**Data set of crystals that contain manganese: maximum atomic spin moments**

For 9 crystals that contain manganese we calculated the maximum atomic spin moments with PBE, using GPAW, and collected the results in the table below. All crystal structures were first relaxed with PBEsol, and the calculations were then done on those structures. Keep in mind that the mean atomic mass is fixed by the formula alone and is not a calculated result.

```
crystal             max. spin moment of an atom (μB)  mean atomic mass (u)
MnFeGe4 (I422)                                  1.36                 66.88
CaMnO3 (I4/mcm)                                 2.48                 28.60
Ba2TiMnO6 (P4/mmm)                              2.62                 47.35
Mn6ZnAgCN (P4mm)                                3.03                 52.89
Mn2TeS (R-3m)                                   3.61                 67.38
Mn2PI (P3m1)                                    3.82                 66.94
Mn2TeSe (C222)                                  3.90                 79.11
KMnAuS2 (I-4m2)                                 4.06                 71.03
MnBiSe2I (C2/m)                                 4.17                109.75
```

The maximum atomic spin moment ranges from 1.36 μB for MnFeGe4 to 4.17 μB for MnBiSe2I. As a rule, the mean atomic mass is higher where the maximum atomic spin moment is larger. This is a tendency, not a strict law. Ba2TiMnO6 and MnFeGe4 go against this tendency. Ba2TiMnO6 has the larger maximum atomic spin moment of the two (2.62 μB against 1.36 μB), yet its mean atomic mass (47.35 u) is lower than that of MnFeGe4 (66.88 u).